**Sheets that contain selenium: ionisation energy, electron affinity and band gap**

Each row holds one of 9 sheets that contain selenium, together with its ionisation energy, electron affinity and band gap. The values come from rSCAN calculations run in GPAW. All structures were first relaxed with PBE+D3(BJ), and these relaxed structures were used here.

| crystal | form | ionisation energy (eV) | electron affinity (eV) | band gap (eV) |
|---|---|---|---|---|
| WSe2 | single layer | 5.32 | 3.5 | 1.8 |
| ZrSeS | 4 layers | 6.10 | 5.3 | 0.8 |
| InSe | 2 layers | 5.96 | 4.6 | 1.4 |
| HfSe2 | single layer | 6.72 | 5.5 | 1.2 |
| PtSnSe4 | 2 layers | 5.70 | 5.0 | 0.7 |
| MoSe2 | 2 layers | 5.31 | 4.1 | 1.2 |
| ZrHf3Se4S4 | single layer | 6.13 | 5.2 | 0.9 |
| MoSeS | 2 layers | 6.06 | 4.7 | 1.3 |
| ZrTeSe | 3 layers | 5.84 | 5.3 | 0.5 |

The largest band gap in the table belongs to WSe2, at 1.8 eV, and the smallest to ZrTeSe, at 0.5 eV. On the whole, band gap and electron affinity move in opposite directions: where the band gap is larger, the electron affinity tends to be smaller. Not every pair follows this. HfSe2 has a larger band gap than PtSnSe4, 1.2 eV against 0.7 eV, yet its electron affinity is larger: 5.5 eV against 5.0 eV. For the crystals that contain zirconium, 3 in number, the mean band gap is 0.7 eV. The rest come to 1.3 eV.